Surface energy, minimum direct gap and electron affinity, films that contain antimony

Below are surface energy, minimum direct gap and electron affinity of 16 films that contain antimony. All values were calculated with PBEsol in SIESTA 5.4.2.

\begin{tabular}{lrrrrr}
\hline
crystal & crystal structure & film & surface energy (J/m²) & minimum direct gap (eV) & electron affinity (eV) \\
\hline
Li2NbSbO6(11-20) & R-3 & 10.3 Å & 1.288 & 2.1 & 5.061 \\
Ga3InSbAs3(010) & Cm & 6.3 Å & 0.619 & 0.5 & 4.668 \\
InAlSb2(11-20) & P3m1 & 6.7 Å & 0.508 & 1.0 & 4.343 \\
GaInSbP(11-20) & P3m1 & 6.3 Å & 0.572 & 1.1 & 4.323 \\
Al3Ga2SbAs4(11-20) & R3m & 8.2 Å & 0.703 & 1.3 & 4.100 \\
Ga3SbAs2(11-20) & P3m1 & 8.2 Å & 0.588 & 1.2 & 3.885 \\
Ga3Sb2As(11-20) & P3m1 & 8.5 Å & 0.564 & 1.0 & 3.828 \\
Ga2InSb3(11-20) & P3m1 & 8.8 Å & 0.486 & 1.0 & 3.809 \\
GaIn2BiSb2(010) & Imm2 & 4.6 Å & 0.399 & 0.7 & 3.770 \\
AlGaSbP(11-20) & P3m1 & 4.1 Å & 0.497 & 1.7 & 3.769 \\
GaIn4Sb5(11-20) & R3m & 9.1 Å & 0.458 & 0.9 & 3.745 \\
SrZn2Sb2(10-11) & P-3m1 & 10.4 Å & 0.686 & 0.7 & 3.671 \\
In2SbP(11-20) & P3m1 & 8.7 Å & 0.408 & 1.2 & 3.665 \\
CaZnCdSb2(11-20) & P3m1 & 6.8 Å & 0.634 & 0.7 & 3.412 \\
ScPdSb(110) & half-Heusler & 4.4 Å & 1.357 & 0.7 & 3.298 \\
CaZn2Sb2(11-20) & P-3m1 & 4.4 Å & 0.564 & 1.7 & 3.065 \\
\hline
\end{tabular}

- No clear relation between minimum direct gap and electron affinity shows in this table.
- The electron affinity of Li2NbSbO6(11-20), 5.061 eV, is the largest in the table. That of CaZn2Sb2(11-20), 3.065 eV, is the smallest.
- Crystals that contain zinc (3 of them) average 3.383 eV in electron affinity. The others average 4.020 eV.